**Computed band gaps across crystals that contain caesium**

Calculations with VASP 6.6.1 at the PBE+D3(BJ) level have now been completed for 10 crystals that contain caesium, and the table gives their band gaps. These results rest on structures relaxed earlier with PBE. The mean atomic mass is not a calculated result but follows from the formula.

| crystal | structure | band gap (eV) | mean atomic mass (u) |
|---|---|---|---|
| CsBi | P2_1/c | 0.298 | 170.94 |
| Cs2O | R-3m | 0.544 | 93.94 |
| Cs2Au2I3Br3 | Fmm2 | 0.597 | 128.02 |
| Cs2Au2I5Br | Fmm2 | 0.672 | 137.42 |
| CsRbPb2Br6 | P4/mmm | 1.776 | 111.22 |
| CsI3 | Pnma | 1.881 | 128.40 |
| Cs2Tl2Cl3F3 | R3m | 2.218 | 83.79 |
| Cs2Ga2Cl3F3 | R3m | 3.120 | 56.86 |
| CsNa2BO3 | Pmmn | 3.264 | 33.96 |
| Cs4PbCl6 | R-3c | 4.274 | 86.50 |

Crystals with a larger band gap mostly have a lower mean atomic mass, though not in every case. For CsI3 and Cs2O, things go the other way: CsI3 leads in band gap with 1.881 eV against 0.544 eV, but its mean atomic mass is higher, at 128.40 u compared with 93.94 u. Another exception concerns Cs4PbCl6 and Cs2Ga2Cl3F3. With 4.274 eV against 3.120 eV, Cs4PbCl6 has the larger band gap of the two, but its mean atomic mass (86.50 u) is higher than that of Cs2Ga2Cl3F3 (56.86 u).